Data memo: lattice parameter b and lattice parameter a of crystals of space group Pmm2 that contain antimony

Calculations with rev-vdW-DF2 in CP2K 2026.2 gave the lattice parameter b and lattice parameter a shown below for 12 crystals of space group Pmm2 that contain antimony.

```
crystal	b (Å)	a (Å)
Al3InSbP3	4.092	4.090
Ag6SnSb	6.085	4.846
AlGaSbP	4.147	4.132
GaInSbN	4.263	3.351
Al4Bi2SbP	4.353	4.353
AlGaSbAs	4.238	4.231
AlGaBiSb	4.493	4.484
GaInSbP	4.321	4.262
Al4SbAs2P	4.102	4.101
Cu6SnSb	5.580	4.279
Au6SnSb	5.820	4.598
GaInSbAs	4.399	4.368
```

The lattice parameter a and the lattice parameter b tend to rise together. Where the lattice parameter a is larger, the lattice parameter b is mostly larger. AlGaSbP departs from the tendency relative to GaInSbN: a larger lattice parameter a (4.132 Å against 3.351 Å) with a smaller lattice parameter b (4.147 Å against 4.263 Å). AlGaSbAs and Cu6SnSb have nearly the same lattice parameter a (4.231 Å and 4.279 Å) but clearly different lattice parameters b (4.238 Å and 5.580 Å). The 3 crystals that contain tin have a mean lattice parameter a of 4.574 Å. The others average 4.152 Å.